**Computed density, density of states near the Fermi level and Fermi velocity for crystals of space group R3m**

For 7 crystals of space group R3m, the density, density of states near the Fermi level and Fermi velocity were calculated with PW91, using VASP. The results are given in the following table. The column for the mean atomic mass was determined by the formula of each compound, not by the calculations.

| crystal | density (g/cm³) | DOS within 0.2 eV of the Fermi level (states/eV per atom) | mean Fermi velocity (×10⁵ m/s) | mean atomic mass (u) |
|---|---|---|---|---|
| Li2Ag | 3.8 | 0.36 | 8.772 | 40.6 |
| Li2Zn | 2.6 | 0.40 | 8.068 | 26.4 |
| VWCN | 10.9 | 0.46 | 4.324 | 65.2 |
| NbVBC | 6.5 | 0.49 | 3.575 | 41.7 |
| Li2Au | 6.7 | 0.35 | 8.222 | 70.3 |
| WMoC | 12.9 | 0.51 | 5.641 | 97.3 |
| Li2Pd | 4.2 | 0.33 | 7.848 | 40.1 |

- On the whole, the mean atomic mass increased with the density, so that crystals with a higher density mostly had a higher mean atomic mass.
- An exception to this tendency was VWCN: its density was higher than that of Li2Au (10.9 g/cm³ against 6.7 g/cm³), yet its mean atomic mass was lower (65.2 u against 70.3 u).
- Li2Au was less dense than VWCN even though its atoms were heavier. The explanation was the volume per atom, which was 17.51 Å³ for Li2Au compared with 9.95 Å³ for VWCN.